# Calculated densities of states near the Fermi level of crystals that contain antimony

Using GPAW 26.7.0 at the RPBE level, the densities of states near the Fermi level were computed for 10 crystals that contain antimony, and the table below reports them. The structures used here were relaxed beforehand with PBE, a separate method from the one used for the properties. No calculation is needed for the mean atomic mass, since it follows from the formula alone.

```
crystal	mean atomic mass (u)	DOS within 0.2 eV of the Fermi level (states/eV per atom)
Ga2SbP (R3m)	73.05	0.039
BiSbO4 (P-4m2)	65.79	0.247
AlSbAsP (Pmm2)	63.66	0.253
In2SbP (P-4m2)	95.59	0.403
NiSb2 (Pnnm)	100.74	0.429
PtSb (NiAs type)	158.42	0.486
MnSb4 (C2/m)	108.40	0.524
AuSbTe2 (R3m)	143.48	0.602
Fe2BSb (P2_1)	61.06	0.638
SrZrGaSb (Amm2)	92.58	0.641
```

Looking at the density of states near the Fermi level column, SrZrGaSb stands at the top with 0.641 states/eV per atom, whereas Ga2SbP, at 0.039 states/eV per atom, has the lowest density of states near the Fermi level of the table. Sorting the table by mean atomic mass does not bring the density of states near the Fermi level into any recognisable order. Averaged over the 3 crystals that contain phosphorus, the density of states near the Fermi level is 0.232 states/eV per atom. For the rest of the table the mean is 0.510 states/eV per atom.